Listed below are 13 crystals of two elements together with their minimum optical phonon frequency and volume per atom. These values were obtained from r2SCAN calculations in VASP 6.6.1.

| crystal | structure | min. optical phonon at Γ (cm⁻¹) | volume per atom (Å³) |
|---|---|---|---|
| Ba3P | P6_3/mcm | 42.69 | 58.76 |
| Ge3Pb | P-4m2 | 44.56 | 27.10 |
| SrAl4 | I4/mmm | 63.80 | 22.19 |
| Si9Sn | I-4 | 131.29 | 21.30 |
| HfW | Cmmm | 89.12 | 18.18 |
| NiAs2 | fluorite | 156.48 | 16.40 |
| NbW3 | Fm-3m | 172.10 | 16.23 |
| NiAu3 | Cu3Au type | 83.86 | 15.82 |
| MoP | I4_1md | 149.70 | 14.46 |
| AlTc2 | I4/mmm | 269.67 | 13.90 |
| Nb2N | CdI2 type | 139.34 | 13.67 |
| Al2Ni | I4/mmm | 210.42 | 13.04 |
| Ti2N | I4_1/amd | 215.45 | 12.63 |

The largest volume per atom in the table belongs to Ba3P (58.76 Å³). The smallest belongs to Ti2N (12.63 Å³). As a rule, though not without exceptions, the crystals with the larger volume per atom are those with the lower minimum optical phonon frequency. One exception is NbW3, compared with Nb2N. Although the volume per atom of NbW3 is larger (16.23 Å³ against 13.67 Å³), its minimum optical phonon frequency (172.10 cm⁻¹) is higher than that of Nb2N (139.34 cm⁻¹). A second exception is given by Si9Sn and NiAu3. Of the two, the larger volume per atom belongs to Si9Sn (21.30 Å³, against 15.82 Å³ for NiAu3), while its minimum optical phonon frequency of 131.29 cm⁻¹ is nonetheless higher than the 83.86 cm⁻¹ of NiAu3. The volume per atom is nearly the same for AlTc2 and Nb2N (13.90 Å³ and 13.67 Å³), but their minimum optical phonon frequencies differ clearly, at 269.67 cm⁻¹ and 139.34 cm⁻¹.